# Results for crystals with the zinc-blende structure: bulk modulus, elastic constant C44, minimum direct gap and lattice parameter a

The following table holds 6 crystals with the zinc-blende structure together with their bulk modulus, elastic constant C44, minimum direct gap and lattice parameter a, all calculated by me with PBE+D3 in GPAW.

| crystal | bulk modulus (GPa) | C44 (GPa) | minimum direct gap (eV) | a (Å) |
|---|---|---|---|---|
| GaP | 82.41 | 63.2 | 1.6 | 5.5118 |
| GaAs | 66.55 | 52.2 | 0.3 | 5.7281 |
| ZnSe | 65.01 | 39.7 | 1.3 | 5.6570 |
| CuBr | 52.86 | 16.7 | 0.5 | 5.6447 |
| CdSe | 50.75 | 21.1 | 0.6 | 6.1008 |
| LiBr | 23.26 | 10.3 | 5.1 | 5.7949 |

I find the highest elastic constant C44 for GaP (63.2 GPa) and the lowest for LiBr (10.3 GPa). Crystals with a higher bulk modulus mostly have a higher elastic constant C44 as well. The tendency does not hold for CuBr and CdSe: although the bulk modulus of CuBr (52.86 GPa) is higher than that of CdSe (50.75 GPa), the elastic constant C44 of CuBr (16.7 GPa) is lower than that of CdSe (21.1 GPa).